**Calculated volume per atom and density of crystals of two elements**

The table lists the volume per atom and density of 8 crystals of two elements, calculated with r2SCAN+rVV10 in VASP. The mean atomic mass is not a result of the calculations but follows directly from the chemical formula.

```
crystal,volume per atom (Å³),mean atomic mass (u),density (g/cm³)
Si3N4 (I-43d),9.522,20.0,3.49
TiO (WC type),9.595,31.9,5.53
SeO2 (Aea2),15.617,37.0,3.93
MgS (rock salt),17.377,28.2,2.69
TaSe2 (R3m),22.324,113.0,8.40
GaSe (P-6m2),24.648,74.3,5.01
MgSe (zinc blende),25.963,51.6,3.30
ZrI2 (Pmn2_1),32.323,115.0,5.91
```

The highest density in the table belongs to TaSe2 (8.40 g/cm³), the lowest density to MgS (2.69 g/cm³). Mean atomic mass and density are positively correlated in this set: crystals whose mean atomic mass is higher mostly have a higher density. This does not apply to every pair. MgSe has a higher mean atomic mass than TiO (51.6 u and 31.9 u) and nevertheless a lower density (3.30 g/cm³ and 5.53 g/cm³). The volume per atom is 25.963 Å³ for MgSe and 9.595 Å³ for TiO. This difference is sufficient to make MgSe the less dense crystal even though its atoms are heavier, as density is the ratio of mean atomic mass to volume per atom. A similar mean atomic mass does not imply a similar density: TaSe2 and ZrI2 agree closely in mean atomic mass (113.0 u and 115.0 u), yet their densities are 8.40 g/cm³ and 5.91 g/cm³.